Crystals that contain copper: minimum direct gaps

This file holds minimum direct gaps for 6 crystals that contain copper. The values come from HSE03 calculations run in the unnamed plane-wave code. The crystal structures were relaxed with PBE before these calculations. Unlike the other values, the mean atomic mass does not come from the calculations. It is fixed by the formula.

```
crystal             minimum direct gap (eV)  mean atomic mass (u)
CuAg3I4 (P-43m)                        2.22                   112
CdCu2GeSe4 (I-42m)                     0.53                    79
LaInCu2O4 (C2/m)                       2.18                    56
GaInCu2O4 (P-6m2)                      2.43                    47
LaTi2CuO6 (P4/mmm)                     3.04                    39
LiCuB2C2 (P-3m1)                       1.77                    19
```

The mean atomic mass does not follow the minimum direct gap in any clear way in these data.